Results for ionisation energy and minimum direct gap of films that contain tellurium

For 14 films that contain tellurium, the ionisation energy and minimum direct gap were calculated with rSCAN using VASP 6.6.1, and the values are given below. Prior to these calculations, all structures were relaxed with PBEsol.

\begin{tabular}{lrrrr}
\hline
crystal & crystal structure & film & ionisation energy (eV) & minimum direct gap (eV) \\
\hline
Mg4TeS3(11-20) & P3m1 & 4.2 Å & 6.078 & 3.07 \\
Zn2TeS(11-20) & P3m1 & 8.1 Å & 5.763 & 2.46 \\
CdHgTeS(11-20) & – & 8 Å, Te at the surface & 5.708 & 1.75 \\
Sb4Te3Se3(010) & C2/m & 4.2 Å & 5.311 & 1.65 \\
Hg3Te2Se(100) & I-4m2 & 4.5 Å & 5.268 & 1.23 \\
Ge5Te3S2(010) & Cm & 8.0 Å & 4.958 & 0.95 \\
Pb5Te2Se3(110) & C2/m & 8.3 Å & 4.883 & 1.17 \\
InTlTe2(101) & I4/mcm & 10.8 Å & 4.880 & 1.14 \\
HgPb3Te3Se(010) & Amm2 & 18.2 Å & 4.792 & 0.83 \\
Ge2SnTe2Se(11-20) & P3m1 & 4.2 Å & 4.777 & 0.96 \\
Sn2PbTe2Se(11-20) & P3m1 & 8.8 Å & 4.712 & 0.91 \\
GeSnSb2Te3Se2(010) & Cm & 11.8 Å & 4.658 & 0.69 \\
CsInTe3(010) & P2\_1/c & 19.9 Å & 4.500 & 1.46 \\
SnTe(001) & rock salt & 15.7 Å & 4.091 & 0.33 \\
\hline
\end{tabular}

For Mg4TeS3(11-20) an ionisation energy of 6.078 eV was obtained, the highest in the set, and for SnTe(001) one of 4.091 eV, the lowest. Crystals with a higher ionisation energy tend to have a larger minimum direct gap as well. Against the trend, a higher ionisation energy is found for Ge5Te3S2(010) than for CsInTe3(010) (4.958 eV and 4.500 eV), whereas the minimum direct gap of Ge5Te3S2(010) is smaller: 0.95 eV, compared with 1.46 eV. Averaged over the 4 crystals that contain sulfur, the ionisation energy is 5.627 eV, while the remaining crystals average 4.787 eV.